We ran PBE calculations in GPAW for 10 point defects in crystals that contain titanium and report their maximum atomic spin moment, maximum gap near the Fermi level and substitution energy in the following table.

```
crystal,crystal structure,defect,max. spin moment of an atom (μB),max. gap near the Fermi level (eV),substitution energy (eV)
BaTiFe2O6,R3,"Ta-doped, cell of 40 atoms",3.7,0.849,-0.004
ZrHfTi2O8,Imm2,"Nb-doped, cell of 36 atoms",0.2,2.408,1.327
TiSiC2,P3m1,"Sb-doped, cell of 32 atoms",0.1,0.994,2.443
TiZnCl2O2,–,"S-doped, sheet, cell of 24 atoms",0.5,1.427,2.457
TiHgN2,P3m1,"Si-doped, cell of 36 atoms",0.1,0.555,3.423
Rb2TiCl6,Fm-3m,"Sb-doped, cell of 36 atoms",0.2,1.228,4.315
TiFeO3,R3c,"Pb-doped, cell of 40 atoms",3.6,0.678,5.835
MgTiB2O6,R-3,"Ag-doped, cell of 40 atoms",0.4,1.808,6.412
TiO2,P4_2/mnm,"P-doped, cell of 24 atoms",0.3,0.622,6.545
ZrTi3O8,C222,"As-doped, cell of 36 atoms",0.3,0.636,7.122
```

In this table, the maximum gap near the Fermi level and the maximum atomic spin moment show no clear relation.

All defects here are neutral. Their energies refer to atoms exchanged with the pure elements.